### Calculated volume per atom, density and minimum direct gap of crystals of four elements

The table lists the volume per atom, density and minimum direct gap of 6 crystals of four elements, as calculated with optB88-vdW in Quantum ESPRESSO.

| crystal | volume per atom (Å³) | density (g/cm³) | minimum direct gap (eV) |
|---|---|---|---|
| ScAl2InN4 (I-4) | 12.694 | 4.41 | 2.723 |
| Na3CaYSe4 (P-43m) | 30.811 | 3.08 | 2.703 |
| Na3CaYTe4 (P-43m) | 38.207 | 3.42 | 2.443 |
| SrCaPI (Pmm2) | 42.063 | 2.82 | 1.112 |
| BiSbTeSe2 (R3m) | 30.459 | 6.72 | 0.421 |
| SbAsTeSe2 (R3m) | 27.317 | 5.86 | 0.351 |

Of all crystals in the table, SrCaPI has the lowest density (2.82 g/cm³) and BiSbTeSe2 the highest (6.72 g/cm³). In general, the volume per atom is smaller where the density is higher. This does not hold for every pair. BiSbTeSe2 has a higher density than ScAl2InN4 (6.72 g/cm³ against 4.41 g/cm³), but a larger volume per atom (30.459 Å³ against 12.694 Å³). Why BiSbTeSe2 is the denser of the two, despite having the larger volume per atom, is explained by its heavier atoms. Its mean atomic mass is 123.3 u, compared with 33.7 u for ScAl2InN4. Density is mean atomic mass over volume per atom, so the mass difference decides the result. Averaged over the 3 crystals that contain calcium, the density is 3.11 g/cm³. For the remaining crystals, the average is 5.66 g/cm³.

Whether every one of these crystals can actually be made is not shown by such calculations, and some are known only on paper.